**Calculated Poisson's ratio, density and shear modulus, crystals that contain germanium**

The table lists Poisson's ratio, density and shear modulus for 14 crystals that contain germanium. I calculated all values with GFN1-xTB in tblite.

| crystal | structure | Poisson's ratio | density (g/cm³) | shear modulus (GPa) |
|---|---|---|---|---|
| SiGe3Sn2 | P3m1 | 0.3719 | 5.075 | 18.0 |
| Si3Ge6Sn5 | R3m | 0.3645 | 4.949 | 18.7 |
| Si6GeSn5 | P3m1 | 0.3580 | 4.360 | 19.3 |
| GeSn | Pmma | 0.3572 | 5.613 | 20.9 |
| Si3Ge5Sn4 | Cm | 0.3320 | 4.886 | 25.6 |
| Ge4Sn | R3m | 0.3207 | 5.258 | 26.9 |
| SiGe9Sn2 | Cm | 0.3073 | 5.044 | 30.5 |
| SiGe7 | P3m1 | 0.2878 | 4.635 | 34.1 |
| Si5Ge3Sn2 | Cm | 0.3049 | 4.087 | 35.0 |
| Si5Ge3 | P-43m | 0.2778 | 3.257 | 41.2 |
| Si4Ge3C | P-43m | 0.2987 | 3.646 | 46.3 |
| Si8GeC | Imm2 | 0.2842 | 2.624 | 51.0 |
| Si9Ge2PbC12 | P3m1 | 0.2338 | 4.394 | 123.5 |
| Ge3C5 | P-43m | 0.2287 | 5.571 | 142.4 |

SiGe3Sn2 has the highest Poisson's ratio in the table, 0.3719. Ge3C5 has the lowest, 0.2287. Crystals with a higher shear modulus mostly have a lower Poisson's ratio.

One exception: Si5Ge3Sn2 has a higher shear modulus than SiGe7, 35.0 GPa against 34.1 GPa, but its Poisson's ratio is higher, 0.3049 against 0.2878. 8 crystals contain tin. Their Poisson's ratio averages 0.3396, against 0.2685 for the remaining ones.